Exercise: minimum optical phonon frequency, density and maximum zone-centre phonon frequency without LO shift for crystals of space group P6_222

The minimum optical phonon frequency, density and maximum zone-centre phonon frequency without LO shift of 6 crystals of space group P6_222 were calculated with PET-OMAD-S. The program was UPET. The results are in the table. The mean atomic mass needs no calculation of the crystal. The formula is enough.

| crystal | min. optical phonon at Γ (cm⁻¹) | density (g/cm³) | max. phonon at Γ, no LO shift (cm⁻¹) | mean atomic mass (u) |
|---|---|---|---|---|
| MoPb2 | 40 | 13.0 | 158 | 170 |
| CdTe | 19 | 6.6 | 171 | 120 |
| ZnTe | 47 | 6.4 | 203 | 96 |
| ZnSe | 46 | 5.9 | 236 | 72 |
| ZnS | 60 | 4.7 | 332 | 49 |
| WSi2 | 140 | 10.0 | 408 | 80 |

Of all the crystals, WSi2 has the highest maximum zone-centre phonon frequency without LO shift. It is 408 cm⁻¹. At the other end stands MoPb2, with 158 cm⁻¹. Sort the crystals by minimum optical phonon frequency. The maximum zone-centre phonon frequency without LO shift then mostly grows as well. So a higher minimum optical phonon frequency tends to mean a higher maximum zone-centre phonon frequency without LO shift. The trend fails for MoPb2 and CdTe. Their minimum optical phonon frequency values are 40 cm⁻¹ and 19 cm⁻¹. Their maximum zone-centre phonon frequency without LO shift values are 158 cm⁻¹ and 171 cm⁻¹. The maximum zone-centre phonon frequency without LO shift of MoPb2 is lower, although its minimum optical phonon frequency is higher. Going down the group in ZnS 332 cm⁻¹, ZnSe 236 cm⁻¹, ZnTe 203 cm⁻¹, the maximum zone-centre phonon frequency without LO shift falls step by step.